### Computed change in volume per atom and distance to the site's neighbours in a set of point defects in crystals that contain lithium

Calculations with CHGNet 0.3.0 in the chgnet package gave the change in volume per atom and distance to the site's neighbours of 13 point defects in crystals that contain lithium, which are collected in the table.

| crystal | crystal structure | defect | change in volume (%) | mean distance to neighbours (Å) |
|---|---|---|---|---|
| Li4H3BrO3 | P2_1/m | 6.25% Co | -1.7 | 2.000 |
| Li3In | Fm-3m | Ag-doped, cell of 32 atoms | -0.6 | 2.802 |
| Li2InNi | F-43m | 25% Co | -0.6 | 2.673 |
| LiMoN2 | Cm | 25% Ru, +2% biaxial strain in the (10-10) plane | -0.6 | 2.102 |
| Li2HfWO6 | R3 | Nb-doped, cell of 40 atoms | -0.4 | 2.037 |
| LiNbO3 | R3c | 12.5% Ru | 0.0 | 2.144 |
| LiHgP | R3m | In-doped, +3% biaxial strain in the (111) plane, cell of 24 atoms | 0.1 | 2.615 |
| Li2MnN2 | P-3m1 | C-doped, cell of 45 atoms | 0.2 | 2.026 |
| LiH | I4/mmm | Mg-doped, −1% biaxial strain in the (001) plane, cell of 54 atoms | 0.7 | 2.001 |
| LiOsO3 | R-3c | Ni-doped, cell of 40 atoms | 0.9 | 1.925 |
| LiCu2P2 | I4/mmm | 25% S | 1.5 | 2.409 |
| Li2S | antifluorite | 7.69% Cl | 1.7 | 2.634 |
| LiVNiO4 | Cmcm | Cd-doped, cell of 28 atoms | 4.0 | 2.238 |

The largest change in volume per atom in the table is that of Cd-doped LiVNiO4, at 4.0 %, and the smallest is that of Li4H3BrO3 with 6.25% Co, at -1.7 %. The change in volume per atom does not follow the distance to the site's neighbours in any evident way here. Although Li4H3BrO3 with 6.25% Co and Mg-doped LiH are close in distance to the site's neighbours, at 2.000 Å and 2.001 Å, their change in volume per atom is -1.7 % and 0.7 % respectively.